Here are 9 crystals that contain arsenic with their formation energy and mean nearest-neighbour distance. None of these numbers were measured. They come from PET-OMAD-S calculations run in UPET 0.3.1.

| crystal | structure | formation energy (eV/atom) | mean nearest-neighbour distance (Å) |
|---|---|---|---|
| InB2AsN2 | Cm | -0.0772 | 1.585 |
| Al8SbAs6P | Pmm2 | -0.3947 | 2.447 |
| Al6GaInAs8 | Imm2 | -0.3772 | 2.467 |
| Ga7Sb3As4 | R3 | -0.2176 | 2.497 |
| AlIn5As6 | Cm | -0.2318 | 2.560 |
| Cd2Sn2As3P | C2 | -0.0863 | 2.569 |
| Sr3Zn6SbAs5 | P31m | -0.6188 | 2.642 |
| LaAs | rock salt | -1.3872 | 3.069 |
| La4SbAs3 | Pm-3m | -1.2730 | 3.123 |

There is a clear trend. A larger mean nearest-neighbour distance tends to come with a lower formation energy. A few crystals may break it. Not every crystal fits. Cd2Sn2As3P has a larger mean nearest-neighbour distance than Al8SbAs6P, 2.569 Å against 2.447 Å. Yet its formation energy is higher, -0.0863 eV/atom against -0.3947 eV/atom.